## Computed band gap and volume per atom of crystals that contain zinc

Calculations with MS2 in VASP 6.6.1 supplied the band gap and volume per atom of the 16 crystals that contain zinc shown in the table.

```json
[
  {"crystal": "MgZnO2", "structure": "P4/mmm", "band gap (eV)": 1.664, "volume per atom (Å³)": 9.533},
  {"crystal": "MgZn2O3", "structure": "I4/mmm", "band gap (eV)": 1.630, "volume per atom (Å³)": 9.602},
  {"crystal": "ZnSiN2", "structure": "R3m", "band gap (eV)": 0.890, "volume per atom (Å³)": 10.400},
  {"crystal": "ZnNi", "structure": "P4/mmm", "band gap (eV)": 0.000, "volume per atom (Å³)": 11.398},
  {"crystal": "InGaZnO4", "structure": "R3m", "band gap (eV)": 1.326, "volume per atom (Å³)": 11.657},
  {"crystal": "NbZn2", "structure": "cubic Laves", "band gap (eV)": 0.000, "volume per atom (Å³)": 14.461},
  {"crystal": "MnZn6", "structure": "Cmmm", "band gap (eV)": 0.000, "volume per atom (Å³)": 14.593},
  {"crystal": "TiZn", "structure": "CsCl type", "band gap (eV)": 0.000, "volume per atom (Å³)": 15.012},
  {"crystal": "ZnBeS2", "structure": "R3m", "band gap (eV)": 3.190, "volume per atom (Å³)": 16.788},
  {"crystal": "ZnS", "structure": "R3m", "band gap (eV)": 2.587, "volume per atom (Å³)": 19.519},
  {"crystal": "Zn2SeS", "structure": "P6_3mc", "band gap (eV)": 1.884, "volume per atom (Å³)": 21.044},
  {"crystal": "CdZnS2", "structure": "P-4m2", "band gap (eV)": 1.786, "volume per atom (Å³)": 22.319},
  {"crystal": "ZnSe", "structure": "R3m", "band gap (eV)": 1.725, "volume per atom (Å³)": 22.527},
  {"crystal": "LaZn", "structure": "CsCl type", "band gap (eV)": 0.000, "volume per atom (Å³)": 25.420},
  {"crystal": "ZnPb3", "structure": "P6_3/mmc", "band gap (eV)": 0.000, "volume per atom (Å³)": 26.398},
  {"crystal": "ZnCdTe2", "structure": "P-4m2", "band gap (eV)": 1.167, "volume per atom (Å³)": 31.197}
]
```

The volume per atom is largest for ZnCdTe2, with 31.197 Å³, and smallest for MgZnO2, with 9.533 Å³. In these crystals, the volume per atom and the band gap do not appear to be related in any clear way. Averaged over the 3 crystals that contain oxygen, the volume per atom is 10.264 Å³, compared with 19.314 Å³ for the remaining entries.